Computed outward shift of the neighbours and density of states near the Fermi level of point defects in crystals that contain carbon

The table lists 11 point defects in crystals that contain carbon. For each one it gives the outward shift of the neighbours and density of states near the Fermi level. All values were calculated with PBEsol in Quantum ESPRESSO.

\begin{tabular}{lrrrr}
\hline
crystal & crystal structure & defect & mean outward shift of neighbours (Å) & DOS within 0.4 eV of the Fermi level (states/eV per atom) \\
\hline
VC & rock salt & C vacancy, cell of 31 atoms & 0.14 & 0.52 \\
Zr4WC5 & R-3m & Zr vacancy (site 2 of 2), cell of 29 atoms & 0.12 & 0.39 \\
HfNbCN & P4/mmm & Hf vacancy, +1.5\% biaxial strain in the (001) plane, cell of 31 atoms & 0.03 & 0.34 \\
TaC & rock salt & Ta vacancy, cell of 31 atoms & 0.02 & 0.31 \\
NbMoCN & P3m1 & Nb vacancy, cell of 35 atoms & 0.06 & 0.31 \\
Ti2CN & Amm2 & N vacancy (site 2 of 3), cell of 23 atoms & 0.08 & 0.30 \\
Hf2Ta3C5 & C2/m & Hf vacancy, cell of 29 atoms & 0.06 & 0.24 \\
ZrC & rock salt & Zr vacancy, cell of 53 atoms & 0.10 & 0.23 \\
TiSiGeC & P3m1 & Si vacancy, cell of 35 atoms & 0.03 & 0.23 \\
Zr2CN & P4/mmm & Zr vacancy (next to 2 C and 4 N), cell of 31 atoms & 0.11 & 0.20 \\
ZrHfAl4C5 & R3m & Hf-on-Al antisite (site 2 of 4), cell of 33 atoms & 0.09 & 0.13 \\
\hline
\end{tabular}

The C vacancy in VC has the highest density of states near the Fermi level in the table, at 0.52 states/eV per atom. The Hf-on-Al antisite in ZrHfAl4C5 has the lowest, at 0.13 states/eV per atom. Knowing the outward shift of the neighbours of a crystal in this table tells you little about its density of states near the Fermi level.